Crystals that contain indium and their volumes per atom

For 16 crystals that contain indium I have computed the volumes per atom with PET-OMAD-S, using UPET 0.3.1. The results are collected in the table below. I have included the mean atomic mass for reference. It is taken from the formula, not computed.

```
crystal,structure,mean atomic mass (u),volume per atom (Å³)
In2Pt3,P6_3/mmc,162.98,18.505
Sc6AlInN8,P2/m,32.72,10.983
In6AsP5,R3,76.56,25.860
InAg,P-3m1,111.34,20.438
In3CuAs2Se2,P-4m2,89.47,26.142
GaInTl2Se4,I-42m,113.65,26.273
Al3GaIn2N6,P31m,38.70,12.210
InSb,P4/nmm,118.29,27.587
AlGaIn2N4,Ama2,47.80,13.082
In6As,R-3m,109.12,32.741
GaIn4P5,I-4m2,68.39,24.294
AlIn3N4,Cm,53.43,14.133
Na2In2GeS6,Cc,49.15,25.317
In2Ru,P4/mmm,110.24,20.761
ScAlGaInO6,R3,35.25,10.406
InNiPd2,F-43m,96.59,14.739
```

No crystal in the table exceeds In6As in volume per atom (32.741 Å³), and none falls below ScAlGaInO6 (10.406 Å³). There is a tendency, though not a strict one, for the volume per atom to increase with the mean atomic mass. I note an exception in In2Pt3 and In3CuAs2Se2. Although In2Pt3 has a higher mean atomic mass (162.98 u) than In3CuAs2Se2 (89.47 u), its volume per atom of 18.505 Å³ is smaller than the 26.142 Å³ found for In3CuAs2Se2. Among the crystals that contain aluminium, of which there are 5, the volume per atom averages 12.163 Å³, while among the rest it averages 23.878 Å³.